## Elastic constant C11, maximum zone-centre phonon frequency without LO shift and shear modulus of crystals that contain rhenium

The values of elastic constant C11, maximum zone-centre phonon frequency without LO shift and shear modulus shown here for 18 crystals that contain rhenium were obtained from calculations with MACE-MPA-0, run in MACE 0.3.16.

```
crystal                C11 (GPa)  max. phonon at Γ, no LO shift (cm⁻¹)  shear modulus (GPa)
HfTaZnRe (F-43m)          195.21                                156.65                42.81
TaCoRe (P3m1)             355.16                                160.89                58.41
NiReBi (half-Heusler)     158.17                                170.67                13.97
NiReGe (half-Heusler)     214.15                                193.82                26.03
NiReSb (half-Heusler)     209.88                                207.05                26.05
ScTaZnRe (F-43m)          233.61                                219.32                65.71
ReW3 (P4_2/mmc)           487.61                                221.20                95.97
TiFeNiRe (P4mm)           201.64                                222.53                45.76
AlRe3 (R-3m)              480.07                                242.00                71.68
Ni4Re (I4/m)              377.01                                263.38               123.66
MgTaZnRe (F-43m)          189.25                                304.90                48.15
ReWS6 (P4/m)              152.48                                339.00                24.31
Re3P (I-42m)              548.62                                452.63                99.59
FeRe2SnC (P4/mmm)         541.48                                485.92                88.22
Ag2ReMoO6 (R-3)           239.13                                642.67                59.48
La2ReO5 (P4/n)            213.24                                704.42                51.25
Sr2TiReO6 (Fm-3m)         295.29                                730.58                76.05
Ca2TiReO6 (Fm-3m)         342.04                                810.80                69.60
```

Among these crystals, Ni4Re has the highest shear modulus, 123.66 GPa, and NiReBi has the lowest, 13.97 GPa. As a rule, though not without exceptions, the elastic constant C11 is higher for crystals whose shear modulus is higher. A departure from this pattern is seen for MgTaZnRe and NiReGe. Their shear moduli are 48.15 GPa and 26.03 GPa, so MgTaZnRe has the higher shear modulus, but the elastic constants C11 are 189.25 GPa and 214.15 GPa, so the elastic constant C11 of MgTaZnRe is lower.